### Crystals of space group C2/m: calculated Fermi velocities

We compute the Fermi velocities of 7 crystals of space group C2/m with LDA, using VASP, and collect the results in the table below. All calculations use structures that we first relax with r2SCAN. Unlike the other columns, the mean atomic mass is not a calculated result. It follows from the formula alone.

```
crystal,mean Fermi velocity (×10⁵ m/s),mean atomic mass (u)
Ta2I,3.538,163
Ta2Br,3.700,147
Ta2Cl,4.093,132
Se,5.617,79
Si2GeC,7.174,35
Si2GeB,8.425,35
AlGa,12.823,48
```

The Fermi velocity ranges from 3.538 ×10⁵ m/s for Ta2I to 12.823 ×10⁵ m/s for AlGa. The Fermi velocity and the mean atomic mass run in opposite directions: where the Fermi velocity is higher, the mean atomic mass is usually lower. AlGa and Si2GeC illustrate a departure: the Fermi velocity is 12.823 ×10⁵ m/s for AlGa and 7.174 ×10⁵ m/s for Si2GeC, but the mean atomic mass of AlGa (48 u) is higher than that of Si2GeC (35 u). We split the table into the 3 crystals that contain tantalum and the others. Their mean Fermi velocity is 3.777 ×10⁵ m/s and 8.510 ×10⁵ m/s, respectively. In the series Ta2Cl 4.093 ×10⁵ m/s, Ta2Br 3.700 ×10⁵ m/s, Ta2I 3.538 ×10⁵ m/s, one element moves down its group of the periodic table, and the Fermi velocity decreases with every step.